This table holds calculated effective electron mass, band gap and volume per atom for 9 crystals that contain barium. The calculations used r2SCAN and were run in GPAW. The mean atomic mass is fixed by the formula of each crystal, so it is not an output of the calculations.

```
crystal             electron mass (mₑ)  mean atomic mass (u)  band gap (eV)  volume per atom (Å³)
BaMoS4 (I4_1/a)                   1.20                 60.25            1.3                28.761
BaCO3 (R3m)                       0.99                 39.47            5.2                15.072
Ba3WO6 (R-3)                      0.96                 69.18            3.4                18.662
BaSrHfTiO6 (F-43m)                0.69                 54.73            2.9                13.336
BaZrAl2O6 (P4/mmm)                0.65                 37.85            2.1                10.560
BaCaTi2O6 (P4/mmm)                0.62                 36.91            2.2                12.169
BaSrZr2O6 (P4/mmm)                0.51                 50.34            3.8                14.520
BaSr3S4 (Pm-3m)                   0.43                 66.05            2.7                29.213
BaHfSO2 (P4/mmm)                  0.41                 75.98            2.5                18.174
```

At the top of the volume per atom range is BaSr3S4 with 29.213 Å³, and at the bottom is BaZrAl2O6 with 10.560 Å³. Where the mean atomic mass is higher, the volume per atom is mostly larger too.

Against this trend, BaSrHfTiO6 has a volume per atom of 13.336 Å³, which is smaller than the 15.072 Å³ of BaCO3, although its mean atomic mass of 54.73 u is higher than the 39.47 u of BaCO3. For the crystals that contain sulfur, 3 in all, the mean volume per atom comes to 25.383 Å³, against 14.053 Å³ for the remaining ones.